# Calculated formation energy, volume per atom and minimum direct gap for crystals that contain calcium

Listed below are 6 crystals that contain calcium with their formation energy, volume per atom and minimum direct gap, all calculated in VASP with MS-PBEl.

| crystal | formation energy (eV/atom) | volume per atom (Å³) | minimum direct gap (eV) |
|---|---|---|---|
| CaF2 (fluorite) | −3.8516 | 14.201 | 8.04 |
| CaF2 (rutile) | −3.8114 | 16.810 | 7.37 |
| CaF2 (Pnnm) | −3.8114 | 16.816 | 7.37 |
| CaAlAsO (P6_3mc) | −1.8810 | 19.202 | 2.82 |
| CaGaAsO (P6_3mc) | −1.6080 | 19.508 | 1.72 |
| CaInAsO (P6_3mc) | −1.4226 | 22.020 | 1.02 |

Of the crystals listed, CaInAsO has the largest volume per atom, at 22.020 Å³, and CaF2 (fluorite) the smallest, at 14.201 Å³. Where the volume per atom is larger, the formation energy is usually higher as well.

In the series CaAlAsO 19.202 Å³, CaGaAsO 19.508 Å³, CaInAsO 22.020 Å³, one element moves down its group and the volume per atom rises at each step. Crystals that contain oxygen, 3 in number, average 20.243 Å³ in volume per atom. The remaining ones average 15.942 Å³.